### Crystals that contain lithium: calculated Poisson's ratio, formation energy and Young's modulus

Calculations with PBE+D3(BJ) in GPAW 26.7.0 supplied the Poisson's ratio, formation energy and Young's modulus shown here for 6 crystals that contain lithium.

\begin{tabular}{lrrrr}
\hline
crystal & structure & Poisson's ratio & formation energy (eV/atom) & Young's modulus (GPa) \\
\hline
Li2Be2CS & P4mm & 0.2165 & -0.5009 & 154.4 \\
LiBiSCl2 & Cmcm & 0.2650 & -1.2344 & 54.0 \\
Li2Be2SeC & P4mm & 0.2333 & -0.3459 & 136.5 \\
LiBiCl4 & C2/m & 0.2733 & -1.3707 & 22.8 \\
Li5GaTeN2 & P4/mmm & 0.2771 & -0.4757 & 61.2 \\
LiBeP & P4/nmm & 0.2138 & -0.6280 & 122.4 \\
\hline
\end{tabular}

At −0.3459 eV/atom, the formation energy of Li2Be2SeC is the highest listed. LiBiCl4 sits at the other end with −1.3707 eV/atom. Formation energy and Young's modulus tend to rise together here: where the formation energy is higher, the Young's modulus is usually higher too. Li2Be2SeC and Li2Be2CS run against this tendency: Li2Be2SeC has the higher formation energy of the two (−0.3459 eV/atom against −0.5009 eV/atom), yet its Young's modulus is lower (136.5 GPa against 154.4 GPa). Mean formation energy: −0.4916 eV/atom for the 3 crystals that contain beryllium, −1.0269 eV/atom for the others.